### Calculated band gaps of crystals that contain selenium

Below you will find 11 crystals that contain selenium, together with their band gaps. These numbers were calculated using Quantum ESPRESSO 7.5 and PBE. Before these calculations, the crystal structures were relaxed with a different method, PBEsol. Only the mean atomic mass column was not calculated in this way: it is taken from the formula.

| crystal | structure | mean atomic mass (u) | band gap (eV) |
|---|---|---|---|
| Zn10TeSe8S | Cm | 72 | 1.01 |
| Zn2Sn2SeS3 | P3m1 | 68 | 0.63 |
| LiLaW2Se8 | I-4 | 95 | 0.42 |
| Hg8Te6SeS | Amm2 | 155 | 0.00 |
| Sn4TeSeS2 | P2/m | 93 | 0.00 |
| Cd2HgSeS2 | Imm2 | 95 | 0.32 |
| MgPbTeSe | R3m | 110 | 0.45 |
| ZrSe2 | P4_2/nmc | 83 | 0.43 |
| In2Se3 | Imm2 | 93 | 0.22 |
| Cd3Hg3Te5Se | Cm | 138 | 0.00 |
| Ga2Tl2SeS3 | Pma2 | 90 | 0.52 |

There is a tendency here: the larger the band gap, the lower the mean atomic mass. It does not hold for every pair. Not every pair follows this. The mean atomic mass of MgPbTeSe (110 u) is higher than that of Sn4TeSeS2 (93 u), even though MgPbTeSe has a larger band gap, 0.45 eV against 0.00 eV. LiLaW2Se8 and In2Se3 form another exception: LiLaW2Se8 has the larger band gap (0.42 eV against 0.22 eV), yet its mean atomic mass of 95 u is higher than that of In2Se3, which is 93 u.

Measured band gaps are usually larger than those calculated with PBE.